Crystals of space group P6_3/mmc that contain silicon: elastic constant C13, mean nearest-neighbour distance, elastic constant C11 and Young's modulus

Calculations with PBEsol in VASP give the elastic constant C13, mean nearest-neighbour distance, elastic constant C11 and Young's modulus for the 11 crystals of space group P6_3/mmc that contain silicon in the table below.

| crystal | C13 (GPa) | mean nearest-neighbour distance (Å) | C11 (GPa) | Young's modulus (GPa) |
|---|---|---|---|---|
| LiLaSi | 37 | 2.81 | 123 | 103.49 |
| MgHfSi | 69 | 2.70 | 167 | 143.87 |
| LaZnSi | 48 | 2.69 | 182 | 148.12 |
| HfTiSi | 84 | 2.66 | 272 | 215.58 |
| Nb2SiAs | 135 | 2.53 | 230 | 216.77 |
| Nb2SiS | 169 | 2.52 | 222 | 188.89 |
| SiGe | 32 | 2.37 | 165 | 137.40 |
| ZrBeSi | 81 | 2.36 | 315 | 287.59 |
| HfBeSi | 87 | 2.34 | 325 | 297.22 |
| TaBeSi | 115 | 2.30 | 357 | 307.47 |
| TiBeSi | 90 | 2.29 | 316 | 261.44 |

Of all the crystals in the table, LiLaSi has the largest mean nearest-neighbour distance, 2.81 Å, and TiBeSi the smallest, 2.29 Å. On the whole, the elastic constant C11 is lower where the mean nearest-neighbour distance is larger, although this is a tendency and not a strict rule. One exception: HfTiSi has a larger mean nearest-neighbour distance than SiGe (2.66 Å against 2.37 Å), while its elastic constant C11 is higher (272 GPa against 165 GPa). With mean nearest-neighbour distances of 2.37 Å and 2.36 Å, SiGe and ZrBeSi are almost alike in this respect, yet the elastic constant C11 is 165 GPa for the one and 315 GPa for the other. Consider the series TiBeSi 2.29 Å, ZrBeSi 2.36 Å, HfBeSi 2.34 Å. One element moves down its group, yet the mean nearest-neighbour distance does not change in a single direction.